Crystals of space group I422 that contain silver: density and lattice parameter a

For 9 crystals of space group I422 that contain silver, the table gives the density and lattice parameter a as calculated with PBEsol in VASP.

| crystal | density (g/cm³) | a (Å) |
|---|---|---|
| Na4MgAg | 2.15 | 7.896 |
| NaAgB2S4 | 3.73 | 6.873 |
| CsKAg2F6 | 5.05 | 6.168 |
| NaAgB2Se4 | 5.36 | 7.207 |
| NaAgB2Te4 | 6.15 | 7.702 |
| NaAgAu2F8 | 6.58 | 5.677 |
| InTlAg2I4 | 6.85 | 8.201 |
| In4CuAg | 8.52 | 6.774 |
| In4NiAg | 8.75 | 6.657 |

InTlAg2I4 has the largest lattice parameter a in the table, 8.201 Å, and NaAgAu2F8 the smallest, 5.677 Å. Comparing the density with the lattice parameter a does not reveal any clear pattern here. The series NaAgB2S4 6.873 Å, NaAgB2Se4 7.207 Å, NaAgB2Te4 7.702 Å replaces one element by the next in its group, and each step raises the lattice parameter a.